# Ionisation energy, minimum direct gap and electron affinity of films with (110) faces

So what we're looking at is ionisation energy, minimum direct gap and electron affinity for 12 films with (110) faces, all calculated with PBE in PySCF. Just so it's clear, the relaxation of the structures was done earlier, with PBEsol.

```
crystal,crystal structure,film,ionisation energy (eV),minimum direct gap (eV),electron affinity (eV)
PbSe(110),rock salt,8.7 Å,4.66,1.1,3.60
SnS2(110),I-42d,12.2 Å,6.51,1.5,5.00
AlN(110),zinc blende,4.6 Å,5.09,2.1,3.44
LaSb(110),rock salt,4.6 Å,3.87,0.7,3.18
InP(110),zinc blende,12.5 Å,5.20,1.1,4.05
CdTe(110),zinc blende,11.6 Å,5.19,1.4,3.76
PbS(110),rock salt,8.3 Å,4.46,1.3,3.22
AlP(110),–,"12 Å, P at the surface",5.94,1.7,4.67
GaSb(110),zinc blende,4.3 Å,4.72,1.3,3.77
GaIn2N3(110),–,"11 Å, Ga at the surface",5.51,0.4,5.09
Pb3TeSe2(110),I4/mmm,12.5 Å,4.41,0.8,3.61
ZnSe(110),zinc blende,6.0 Å,5.55,2.1,3.53
```

The ionisation energy spans from 3.87 eV for LaSb(110) up to 6.51 eV for SnS2(110). If you sort by ionisation energy, you'll see that the electron affinity mostly goes up along with it, so a higher ionisation energy tends to come with a larger electron affinity. Not every crystal fits, though. ZnSe(110) has an ionisation energy of 5.55 eV against 4.72 eV for GaSb(110), but its electron affinity, at 3.53 eV, is smaller than the 3.77 eV of GaSb(110). Going by the trend, AlN(110) has the higher ionisation energy, 5.09 eV against 4.41 eV for Pb3TeSe2(110), so one would expect the usual ordering in electron affinity. It does not hold here either, since 3.44 eV for AlN(110) is smaller than 3.61 eV for Pb3TeSe2(110). Averaged over the 3 crystals that contain lead, the ionisation energy is 4.51 eV, while the others come to 5.29 eV.